A table of electron affinity, ionisation energy and band gap for single layers

Each row of the table is one of 6 single layers, and the columns give the electron affinity, ionisation energy and band gap. These numbers were not measured but calculated, with MS2 in VASP 6.6.1. These calculations did not relax the structures themselves. The structures had already been relaxed with PBE.

```
crystal,electron affinity (eV),ionisation energy (eV),band gap (eV)
BiSbSe3,5.041,5.74,0.7
BiSbS3,5.261,6.04,0.8
BiSbTe3,4.495,5.34,0.8
Hf2Se3S,5.117,5.94,0.8
Bi2SeS2,3.801,5.24,1.4
Sn2Se3S,5.236,6.29,1.1
```

Comparing any two crystals in the table, the one with the larger electron affinity will usually have the higher ionisation energy too. This is a general pattern rather than a rule without exceptions. BiSbS3 does not follow this pattern. Its electron affinity of 5.261 eV is larger than the 5.236 eV of Sn2Se3S, yet its ionisation energy, 6.04 eV, is lower than that of Sn2Se3S (6.29 eV). Among these crystals, the ionisation energy is highest for Sn2Se3S, where it reaches 6.29 eV. It is lowest for Bi2SeS2, at 5.24 eV.